Below are the effective electron mass, effective hole mass and band gap for 6 crystals that contain strontium, calculated with PW91 as implemented in SIESTA 5.4.2. Before these calculations, all structures had been relaxed with PBEsol.

```
crystal    structure  electron mass (mₑ)  hole mass (mₑ)  band gap (eV)
Sr3AsN          Pnma                 0.1             0.4            0.7
Sr2TiSnO6       P4/m                 0.5             1.1            2.5
Sr2ZrSnO6       P4/m                 0.4             1.2            3.2
BaSrZr2O6       Amm2                 0.6             1.3            3.2
Sr2HfSnO6       P4/m                 0.5             1.1            3.4
Sr2ZrHfO6       I4/m                 0.7             2.3            3.9
```

The band gap spans from 0.7 eV for Sr3AsN up to 3.9 eV for Sr2ZrHfO6. Crystals with a larger band gap tend to have a larger effective hole mass as well, though the trend is not strict. One pair that goes against the trend is Sr2HfSnO6 and Sr2ZrSnO6. The band gap is 3.4 eV for Sr2HfSnO6 and 3.2 eV for Sr2ZrSnO6, while the effective hole mass is 1.1 mₑ and 1.2 mₑ, so the effective hole mass of Sr2HfSnO6 is smaller despite its larger band gap. For Sr2TiSnO6 2.5 eV, Sr2ZrSnO6 3.2 eV, Sr2HfSnO6 3.4 eV the band gap goes up with each step down the group.